### Change in volume per atom, substitution energy and distance to the site's neighbours for selenium-doped crystals that contain arsenic

Calculated values of change in volume per atom, substitution energy and distance to the site's neighbours follow for 9 selenium-doped crystals that contain arsenic. Method: MACE-MPA-0. Program: MACE 0.3.16.

| crystal | crystal structure | defect | change in volume (%) | substitution energy (eV) | mean distance to neighbours (Å) |
|---|---|---|---|---|---|
| NbAsP | C2/m | Se-doped, cell of 36 atoms | 0.8 | 0.4 | 2.322 |
| GaB5As6 | Cm | Se-doped, cell of 36 atoms | 0.6 | 0.3 | 2.168 |
| AlB2Sb2As | P3m1 | Se-doped, cell of 24 atoms | −1.4 | 0.2 | 2.298 |
| Ga7Sb3As4 | R3 | Se-doped, cell of 28 atoms | 0.7 | −0.1 | 2.617 |
| B6As | R-3m | Se-doped, cell of 28 atoms | −0.4 | −0.2 | 2.045 |
| Ga2In3Sb3As2 | Cm | Se-doped, cell of 30 atoms | 0.8 | −0.2 | 2.704 |
| ZnSnAs2 | I-42d | Se-doped, cell of 32 atoms | 0.3 | −0.3 | 2.678 |
| In2SbAs | R3m | Se-doped, cell of 28 atoms | −0.8 | −0.7 | 2.781 |
| In7Sb2As5 | C2/m | Se-doped, cell of 28 atoms | −1.2 | −1.2 | 2.921 |

Se-doped In7Sb2As5 has the largest distance to the site's neighbours in the table, at 2.921 Å, and Se-doped B6As the smallest, at 2.045 Å. Broadly, as the distance to the site's neighbours rises here, the substitution energy falls. Se-doped NbAsP and Se-doped B6As are an exception. The distance to the site's neighbours of Se-doped NbAsP, 2.322 Å, exceeds that of Se-doped B6As, 2.045 Å, yet the substitution energy of Se-doped NbAsP is higher: 0.4 eV against −0.2 eV. Among the crystals, the 3 that contain boron average 2.170 Å in distance to the site's neighbours. The others average 2.671 Å. Each defect is neutral, and its energy assumes that atoms come from or go to the pure elements.